The table below lists the density of states near the Fermi level, density, mean nearest-neighbour distance and formation energy of 11 crystals of space group P4/mmm, all calculated with PBE in SIESTA.

\begin{tabular}{lrrrr}
\hline
crystal & DOS within 0.2 eV of the Fermi level (states/eV per atom) & density (g/cm³) & mean nearest-neighbour distance (Å) & formation energy (eV/atom) \\
\hline
Ba2HfNbO6 & 0.246 & 7.360 & 2.2450 & -3.208 \\
TiTaC2 & 0.299 & 9.757 & 2.1994 & -0.878 \\
CoNiSi4 & 0.197 & 4.840 & 2.3313 & -0.407 \\
HfWO4 & 0.775 & 11.164 & 2.1597 & -2.431 \\
TaCo2Ir & 0.838 & 15.527 & 2.6415 & -0.377 \\
Ba3CaP2O & 0.204 & 3.700 & 2.7323 & -1.363 \\
NbAl2Ir & 0.574 & 9.113 & 2.7783 & -0.541 \\
CsCu4S3 & 0.525 & 5.231 & 2.5022 & -0.494 \\
TiAl6W & 0.348 & 5.273 & 2.7062 & -0.280 \\
Cu6AsP & 0.307 & 7.995 & 2.5759 & 0.018 \\
TiRu2W & 0.743 & 12.128 & 2.6562 & -0.282 \\
\hline
\end{tabular}

As a rule, a higher density goes along with a higher density of states near the Fermi level in this table, though it doesn't hold for every pair. TiTaC2 doesn't fit that tendency. Its density is higher than that of CsCu4S3 (9.757 g/cm³ against 5.231 g/cm³), yet its density of states near the Fermi level is lower (0.299 states/eV per atom against 0.525 states/eV per atom). Taking the 3 crystals that contain tungsten as one group, their mean density of states near the Fermi level is 0.622 states/eV per atom, while the other crystals average 0.399 states/eV per atom. The highest density of states near the Fermi level here belongs to TaCo2Ir, at 0.838 states/eV per atom. The lowest density of states near the Fermi level belongs to CoNiSi4, at 0.197 states/eV per atom.